### Overview of substitution energy and maximum gap near the Fermi level in silicon-doped crystals

This table collects calculated substitution energy and maximum gap near the Fermi level for 12 silicon-doped crystals, obtained with PBE in GPAW.

| crystal | crystal structure | defect | substitution energy (eV) | max. gap near the Fermi level (eV) |
|---|---|---|---|---|
| LiP5 | Pna2_1 | Si-doped, cell of 24 atoms | 1.33 | 0.21 |
| AlCuGe2P4 | I-4 | Si-doped, cell of 32 atoms | 1.34 | 0.38 |
| Al3B2As3P2 | R3m | Si-doped, cell of 30 atoms | 2.19 | 0.43 |
| GaAlAs2 | P-4m2 | Si-doped, +2% biaxial strain in the (001) plane, cell of 32 atoms | 1.76 | 0.53 |
| Al2GaAs3 | P3m1 | Si-doped, cell of 48 atoms | 1.29 | 0.61 |
| Al4Sb2AsP | R3m | Si-doped, cell of 32 atoms | 1.66 | 0.69 |
| BP | wurtzite | Si-doped, cell of 36 atoms | 1.62 | 0.89 |
| Al5SbAs4 | I-4 | Si-doped, cell of 40 atoms | 1.35 | 1.31 |
| AlAs | zinc blende | Si-doped, cell of 32 atoms | 2.04 | 1.32 |
| AlInP2 | R3m | Si-doped, cell of 28 atoms | 0.86 | 1.41 |
| Cs2AgBiCl6 | Fm-3m | Si-doped, cell of 40 atoms | 1.37 | 1.56 |
| B6As | R-3m | Si-doped, cell of 28 atoms | 2.22 | 2.03 |

The substitution energy does not follow the maximum gap near the Fermi level in any clear way here. The maximum gap near the Fermi level ranges from 0.21 eV for Si-doped LiP5 to 2.03 eV for Si-doped B6As. Si-doped Al5SbAs4 and Si-doped AlAs have nearly the same maximum gap near the Fermi level, 1.31 eV and 1.32 eV, but clearly different substitution energy: 1.35 eV against 2.04 eV.

Neutral defects are assumed throughout, and atoms are exchanged with the pure elements in computing their energies.